The data set covers 9 crystals of three elements. Their volume per atom, band gap and density are computed values, from PBE+D3 calculations run in SIESTA.

| crystal | volume per atom (Å³) | band gap (eV) | density (g/cm³) |
|---|---|---|---|
| Zn7Se2S5 (I-4m2) | 20.899 | 1.9 | 4.404 |
| MgHg2Te3 (I-4m2) | 33.865 | 0.6 | 6.606 |
| Ca3Se2S (P-6m2) | 25.050 | 2.0 | 3.428 |
| BaSrO4 (Pmmn) | 15.616 | 2.5 | 5.121 |
| B2PN (Amm2) | 10.739 | 0.4 | 2.575 |
| Hg7Se2S5 (I-4m2) | 27.350 | 0.0 | 7.470 |
| NaLi3F4 (Pm-3m) | 9.517 | 7.8 | 2.613 |
| Cd7Se2S5 (I-4m2) | 26.475 | 1.0 | 4.951 |
| Ga3InSb4 (Pmm2) | 31.197 | 0.0 | 5.396 |

Sorting the table by density shows that the volume per atom is mostly larger where the density is higher, though not in every case. One counter-example is BaSrO4, whose density of 5.121 g/cm³ is higher than the 3.428 g/cm³ of Ca3Se2S. Even so, its volume per atom is smaller, at 15.616 Å³ compared with 25.050 Å³.

The density of a crystal is its mean atomic mass over its volume per atom, and a factor of 1.6605 converts u/Å³ to g/cm³. The highest density in the table belongs to Hg7Se2S5 (7.470 g/cm³), and the lowest to B2PN (2.575 g/cm³).